This table reports calculated density, band gap and volume per atom for 8 crystals that contain tellurium. The calculations used r2SCAN+rVV10 in the unnamed plane-wave code. The mean atomic mass follows from the formula alone and was not calculated.

```
crystal             density (g/cm³)  band gap (eV)  mean atomic mass (u)  volume per atom (Å³)
WMo3Te7Se (P3m1)                8.0          0.645                 120.3                24.998
Ta2Re2Te7Se (P3m1)              9.1          0.000                 142.2                25.896
Zn5PbTe3Se3 (P3m1)              5.8          0.000                  96.2                27.321
Pb3TeS2 (Cmcm)                  7.7          0.433                 135.6                29.046
MgZn4Te5 (I-4m2)                5.3          1.958                  92.4                29.121
GeBiSb3Te7 (P3m1)               6.6          0.438                 128.3                32.113
Ge3Sn5Te4 (Cm)                  5.6          0.000                 110.2                32.655
InGeBi3Te7 (P3m1)               7.2          0.381                 142.3                32.752
```

Across the table, mean atomic mass and density tend to increase together: crystals with a higher mean atomic mass mostly have a higher density. The tendency does not hold for InGeBi3Te7 relative to WMo3Te7Se: with 142.3 u against 120.3 u, InGeBi3Te7 has the higher mean atomic mass, but its density of 7.2 g/cm³ is lower than that of WMo3Te7Se, 8.0 g/cm³. InGeBi3Te7 has heavier atoms than WMo3Te7Se and is nonetheless less dense. The explanation is its larger volume per atom, 32.752 Å³ against 24.998 Å³, since density is the mean atomic mass over the volume per atom.